Table of density, elastic constant C11 and mean nearest-neighbour distance for crystals of space group R-3m

We calculated the density, elastic constant C11 and mean nearest-neighbour distance of 12 crystals of space group R-3m with PBE in the unnamed code. The table collects the results.

```
crystal  density (g/cm³)  C11 (GPa)  mean nearest-neighbour distance (Å)
Ge2B13               3.4      354.9                                 1.80
TiSn3S8              3.9       69.8                                 2.53
SrCaO2               4.2      173.1                                 2.49
GeSn                 5.2       68.0                                 2.66
Sc3InN4              5.3      383.6                                 2.27
Ti6NbN7              5.8      509.9                                 2.13
FeO                  6.1      227.9                                 2.14
KBiO2                6.5      135.2                                 2.55
CdPbS2               6.7       91.7                                 2.83
InAgO2               6.9      156.0                                 2.13
MgPb                 7.1       56.5                                 3.20
AgBiO2               7.6      114.3                                 2.16
```

The elastic constant C11 is highest for Ti6NbN7 (509.9 GPa) and lowest for MgPb (56.5 GPa). In general, the elastic constant C11 is lower for crystals whose mean nearest-neighbour distance is larger. Sc3InN4 runs against this tendency: its mean nearest-neighbour distance is larger than that of InAgO2 (2.27 Å vs. 2.13 Å), but its elastic constant C11 is higher (383.6 GPa vs. 156.0 GPa). The same holds for SrCaO2 and AgBiO2: although the mean nearest-neighbour distance of SrCaO2 (2.49 Å) is larger than that of AgBiO2 (2.16 Å), the elastic constant C11 of SrCaO2 (173.1 GPa) is higher than that of AgBiO2 (114.3 GPa).